The 6 cobalt-doped crystals in this table are compared by change in volume per atom, distance to the site's neighbours, substitution energy and density of states near the Fermi level. The calculations used HSE06 and were run in the unnamed plane-wave code.

| crystal | crystal structure | defect | change in volume (%) | mean distance to neighbours (Å) | substitution energy (eV) | DOS within 0.4 eV of the Fermi level (states/eV per atom) |
|---|---|---|---|---|---|---|
| Ir3W | P6_3/mmc | Co-doped, cell of 24 atoms | -1.01 | 2.6876 | 1.4 | 0.5 |
| In2Pt | antifluorite | Co-doped, cell of 24 atoms | -1.43 | 2.6616 | 2.8 | 0.4 |
| IrSn2 | fluorite | Co-doped, cell of 24 atoms | -1.18 | 2.6725 | 1.6 | 0.4 |
| In3Pd2 | P-3m1 | Co-doped, cell of 30 atoms | -1.13 | 2.8259 | 2.5 | 0.3 |
| MnAl12 | Im-3 | Co-doped, cell of 52 atoms | 0.10 | 2.6638 | -1.0 | 0.2 |
| Pd2Si | P-62m | Co-doped, cell of 27 atoms | -1.32 | 2.2636 | 1.6 | 0.2 |

There is a general tendency for the change in volume per atom to be smaller where the substitution energy is higher. Co-doped In3Pd2 and Co-doped Pd2Si run against this tendency. Although the substitution energy of Co-doped In3Pd2 is higher, 2.5 eV as against 1.6 eV, its change in volume per atom (-1.13 %) is larger than that of Co-doped Pd2Si (-1.32 %). Co-doped MnAl12 has the largest change in volume per atom in the table (0.10 %). The smallest change in volume per atom is found for Co-doped In2Pt (-1.43 %).